The table below gives maximum gap near the Fermi level, defect formation energy, maximum atomic spin moment and maximum shift of a host atom for 9 lithium vacancies in crystals that contain oxygen, calculated with PBE using VASP 6.6.1.

```
crystal,crystal structure,defect,max. gap near the Fermi level (eV),defect formation energy (eV),max. spin moment of an atom (μB),max. shift of a host atom (Å)
LiO,P6_3/mmc,"Li vacancy (site 2 of 2), cell of 31 atoms",2.006,0.385,0.1,0.10
LiNbO3,R3c,"Li vacancy, cell of 39 atoms",3.329,5.019,0.1,0.15
NaLiTa2O6,R3,"Li vacancy, cell of 39 atoms",3.116,4.660,0.1,0.15
NaLiNb2O6,R3,"Li vacancy, cell of 39 atoms",2.986,4.777,0.1,0.16
Li3Zn2SbO6,C2/m,"Li vacancy (site 1 of 2), cell of 35 atoms",2.463,4.288,0.1,0.17
Li2CO3,C2/c,"Li vacancy, cell of 35 atoms",5.067,4.723,0.1,0.19
LiTaO3,R-3,"Li vacancy, cell of 39 atoms",4.377,5.381,0.1,0.20
LiNbMnO4,P4_322,"Li vacancy, cell of 27 atoms",0.942,2.762,4.3,0.23
Li2HfWO6,R3,"Li vacancy (3-fold site), cell of 39 atoms",2.823,4.808,0.1,1.17
```

The defect formation energy ranges from 0.385 eV for the Li vacancy in LiO to 5.381 eV for the Li vacancy in LiTaO3. As a rule, the maximum gap near the Fermi level is larger where the defect formation energy is higher. This is a tendency, not a strict law.

Compare the Li vacancy in LiNbO3 with the Li vacancy in Li2CO3. Although the Li vacancy in LiNbO3 has the higher defect formation energy (5.019 eV, against 4.723 eV), its maximum gap near the Fermi level of 3.329 eV is smaller than the 5.067 eV of the Li vacancy in Li2CO3. With defect formation energies of 4.723 eV and 4.808 eV, the Li vacancy in Li2CO3 and the Li vacancy in Li2HfWO6 are nearly alike in this respect. Their maximum gaps near the Fermi level, however, are 5.067 eV and 2.823 eV. All defects are neutral, and their energies refer to atoms exchanged with the pure elements.